The 8 crystals that contain silicon in the table below were treated with vdW-DF in SIESTA 5.4.2, and their calculated minimum direct gap, formation energy and volume per atom are listed. Unlike the other columns, the mean atomic mass is obtained from the formula rather than from the calculations.

```
crystal          minimum direct gap (eV)  formation energy (eV/atom)  mean atomic mass (u)  volume per atom (Å³)
SnSiO4 (C2)                         2.38                       -2.10                  35.1                 17.21
SiGeO4 (C2)                         3.98                       -2.25                  27.5                 15.41
SiGe (wurtzite)                     0.43                        0.07                  50.4                 23.25
Si3N4 (I-43d)                       4.29                       -1.06                  20.0                  9.99
ZnSiN2 (R3m)                        0.66                       -0.63                  30.4                 11.16
Si3N4 (Fd-3m)                       3.43                       -0.99                  20.0                  8.67
SiO2 (P3_221)                       6.02                       -2.72                  20.0                 12.61
MgSi2GeN4 (I-4)                     1.37                       -0.75                  26.1                 12.06
```

SiO2 shows the largest minimum direct gap (6.02 eV) and SiGe the smallest (0.43 eV). The minimum direct gap broadly decreases as the formation energy increases across the table. The comparison of Si3N4 (I-43d) with SnSiO4 runs counter to this trend. Although Si3N4 (I-43d) has the higher formation energy of the two (-1.06 eV/atom against -2.10 eV/atom), its minimum direct gap is larger (4.29 eV against 2.38 eV). The 3 crystals that contain oxygen have a mean minimum direct gap of 4.13 eV, compared with 2.04 eV for the remainder.